## Table of mean nearest-neighbour distance and surface energy for films that contain tellurium

For 11 films that contain tellurium, mean nearest-neighbour distance and surface energy were computed using MACE-MPA-0 in MACE 0.3.16, and the results are collected below.

| crystal | crystal structure | film | mean nearest-neighbour distance (Å) | surface energy (J/m²) |
|---|---|---|---|---|
| IrSbTe(010) | Pca2_1 | 12.8 Å | 2.632 | 0.72 |
| PtTe2(10-10) | CdI2 type | 10.5 Å | 2.675 | 0.49 |
| Pb6Te5Se(10-10) | P-3m1 | 11.7 Å | 3.066 | 0.27 |
| Pb4TeS3(100) | C2/m | 14.2 Å | 2.787 | 0.24 |
| CoCuTe4(001) | P2_1/c | 6.3 Å | 2.557 | 0.23 |
| Sn3Te2Se(010) | C2/m | 13.1 Å | 2.921 | 0.20 |
| K2SnTe3(001) | Cmce | 8.8 Å | 3.032 | 0.13 |
| ZrWTe8(110) | P422 | 9.1 Å | 2.844 | 0.12 |
| HgTe(110) | zinc blende | 6.9 Å | 2.818 | 0.11 |
| Hg2TeS(11-20) | R3m | 6.6 Å | 2.631 | 0.09 |
| Hg2TeSe(11-20) | P3m1 | 4.6 Å | 2.687 | 0.06 |

The mean nearest-neighbour distance ranges from 2.557 Å for CoCuTe4(001) to 3.066 Å for Pb6Te5Se(10-10). No clear relation between mean nearest-neighbour distance and surface energy shows up in this table. For IrSbTe(010) the mean nearest-neighbour distance is 2.632 Å and for Hg2TeS(11-20) it is 2.631 Å, nearly equal. The surface energy, however, is 0.72 J/m² for IrSbTe(010) and 0.09 J/m² for Hg2TeS(11-20).